Each row of the table is one of 10 crystals that contain lead. The columns hold density and maximum zone-centre phonon frequency without LO shift. These were obtained from calculations with MACE-MPA-0 in MACE.

| crystal | structure | density (g/cm³) | max. phonon at Γ, no LO shift (cm⁻¹) |
|---|---|---|---|
| TiSnPb2O6 | I4/m | 8.5 | 713.72 |
| Ge3Pb4C | Amm2 | 7.7 | 351.97 |
| SnPb7 | Pmm2 | 7.8 | 128.91 |
| NbPbO3 | cubic perovskite | 8.3 | 409.24 |
| SiGe2PbO8 | C2 | 4.2 | 983.28 |
| CdPbTe2 | P3m1 | 5.6 | 121.85 |
| NbPb2BiO6 | Amm2 | 7.7 | 754.87 |
| HgPbTe2 | P-4m2 | 6.4 | 97.59 |
| Ag2PbO2 | I4_1/amd | 8.6 | 522.79 |
| Zr2HfPb3S9 | P3m1 | 5.4 | 383.23 |

In this table, the maximum zone-centre phonon frequency without LO shift and the density show no clear relation. The density ranges from 4.2 g/cm³ for SiGe2PbO8 to 8.6 g/cm³ for Ag2PbO2.